A table of volume per atom, density and lattice parameter c for crystals of the WC type

Calculations with r2SCAN, carried out in the unnamed code, give the volume per atom, density and lattice parameter c of the 15 crystals of the WC type listed below.

<table>
<tr><th>crystal</th><th>volume per atom (Å³)</th><th>density (g/cm³)</th><th>c (Å)</th></tr>
<tr><td>PtIr</td><td>14.819</td><td>21.70</td><td>4.519</td></tr>
<tr><td>AuIr</td><td>15.866</td><td>20.37</td><td>4.773</td></tr>
<tr><td>RuW</td><td>14.716</td><td>16.07</td><td>4.445</td></tr>
<tr><td>CoPt</td><td>13.365</td><td>15.78</td><td>4.243</td></tr>
<tr><td>WGe</td><td>15.849</td><td>13.44</td><td>3.551</td></tr>
<tr><td>TaCu</td><td>15.234</td><td>13.32</td><td>4.577</td></tr>
<tr><td>RhRu</td><td>13.599</td><td>12.45</td><td>4.300</td></tr>
<tr><td>InHg</td><td>25.915</td><td>10.11</td><td>4.811</td></tr>
<tr><td>GaAg</td><td>16.987</td><td>8.68</td><td>4.399</td></tr>
<tr><td>AlRh</td><td>13.950</td><td>7.73</td><td>3.820</td></tr>
<tr><td>MoP</td><td>14.418</td><td>7.31</td><td>3.181</td></tr>
<tr><td>ZrSe</td><td>20.122</td><td>7.02</td><td>3.626</td></tr>
<tr><td>YTe</td><td>29.633</td><td>6.07</td><td>4.041</td></tr>
<tr><td>TiO</td><td>9.592</td><td>5.53</td><td>2.818</td></tr>
<tr><td>GeS</td><td>19.794</td><td>4.39</td><td>3.520</td></tr>
</table>

At one end of the range lies InHg, with a lattice parameter c of 4.811 Å. At the other lies TiO, with 2.818 Å. In most cases, a crystal with a higher density also has a larger lattice parameter c. Against this trend, RuW has a higher density than InHg (16.07 g/cm³ and 10.11 g/cm³), but a lattice parameter c that is smaller, 4.445 Å as opposed to 4.811 Å. For WGe, the density is 13.44 g/cm³ and the lattice parameter c is 3.551 Å. For TaCu, the density is nearly the same at 13.32 g/cm³, while the lattice parameter c is clearly different at 4.577 Å.